These are calculated values, not measured ones: maximum gap near the Fermi level and change in volume per atom for 6 point defects in crystals that contain gallium, computed with PBE using VASP.

| crystal | crystal structure | defect | max. gap near the Fermi level (eV) | change in volume (%) |
|---|---|---|---|---|
| GaAlSb2 | R3m | 14.3% Zn | 0.3 | -0.578 |
| Sc2GaN3 | C2/m | Hf-doped, cell of 24 atoms | 0.8 | 0.244 |
| GaInO3 | R32 | 25% Ge | 0.9 | 1.806 |
| GaAlN2 | R-3m | 12.5% C | 1.4 | 1.847 |
| GaP | zinc blende | Sn-doped, cell of 32 atoms | 1.3 | 2.386 |
| ScGaN2 | R-3m | Cd-doped, cell of 28 atoms | 1.6 | 2.677 |

There is a tendency for the change in volume per atom to be larger where the maximum gap near the Fermi level is larger. The trend breaks for GaAlN2 with 12.5% C and Sn-doped GaP. Although GaAlN2 with 12.5% C has the larger maximum gap near the Fermi level of the two (1.4 eV and 1.3 eV), its change in volume per atom is smaller, at 1.847 % against 2.386 %. The maximum gap near the Fermi level ranges from 0.3 eV for GaAlSb2 with 14.3% Zn up to 1.6 eV for Cd-doped ScGaN2. Averaged over the 3 entries that contain nitrogen, the maximum gap near the Fermi level is 1.3 eV. The remaining crystals average 0.8 eV.